The table lists the minimum optical phonon frequency and volume per atom of 10 crystals of two elements. All values were calculated with PBE+D3 in SIESTA.

| crystal | min. optical phonon at Γ (cm⁻¹) | volume per atom (Å³) |
|---|---|---|
| InTe (R3m) | 35.88 | 36.931 |
| Bi2Se3 (R-3m) | 42.82 | 29.310 |
| Ga2S3 (Cc) | 70.54 | 21.757 |
| ZnSe (P6_222) | 57.85 | 21.059 |
| Lu2O3 (P-3m1) | 99.14 | 12.862 |
| SnO2 (rutile) | 81.12 | 12.688 |
| BP (wurtzite) | 214.00 | 11.853 |
| MgF2 (rutile) | 79.94 | 11.423 |
| GeO2 (rutile) | 137.51 | 9.896 |
| Li2O (antifluorite) | 466.30 | 8.103 |

Of all entries, Li2O has the highest minimum optical phonon frequency (466.30 cm⁻¹) and InTe the lowest minimum optical phonon frequency (35.88 cm⁻¹). Where the volume per atom is larger, the minimum optical phonon frequency is usually lower. Lu2O3 and MgF2 are an exception. Lu2O3 has a larger volume per atom than MgF2 (12.862 Å³ and 11.423 Å³), but a higher minimum optical phonon frequency (99.14 cm⁻¹ and 79.94 cm⁻¹).